This table gives the density of states near the Fermi level and volume per atom of 19 crystals that contain nickel. The values are results of calculations with PBE in VASP 6.6.1.

```
crystal               DOS within 0.2 eV of the Fermi level (states/eV per atom)  volume per atom (Å³)
AlNi (P4/mmm)                                                             0.421                 12.10
Al4Ni2AgRu (R-3m)                                                         0.303                 13.55
Co2NiRh (P3m1)                                                            1.124                 11.92
Ti2Ta2Co5Ni (P4/mmm)                                                      1.062                 13.24
Ni2PtSi6 (P-3m1)                                                          0.309                 14.49
NbNi2Ge (Pmmn)                                                            0.923                 13.61
NiPt (WC type)                                                            1.774                 13.62
Fe4CoNi2 (R-3m)                                                           1.136                 11.53
ZnAl2Ni (P2_1/m)                                                          0.319                 14.35
NiCu3Ru (I4mm)                                                            1.017                 12.18
HfNiSi2 (Pmn2_1)                                                          0.281                 14.22
Mn4Ni5Pt (P4/mmm)                                                         0.845                 12.51
NiIrRu2 (P-6m2)                                                           1.123                 13.39
NiCuAgPt (Pmmm)                                                           0.706                 13.98
Ni4Pt2Si3 (Amm2)                                                          0.243                 12.77
NiPd2PtGe4 (Pm)                                                           0.320                 15.97
NiIrRu (P3m1)                                                             1.399                 13.27
FeCoNi (P2/m)                                                             0.824                 11.17
AlNiBN (P4/nmm)                                                           0.188                  9.53
```

Of all entries, NiPd2PtGe4 has the largest volume per atom (15.97 Å³). At the other end stands AlNiBN, with 9.53 Å³. In this table, the density of states near the Fermi level and the volume per atom show no clear relation. Consider the 4 crystals that contain cobalt. Their mean volume per atom is 11.96 Å³. The remaining crystals average 13.30 Å³.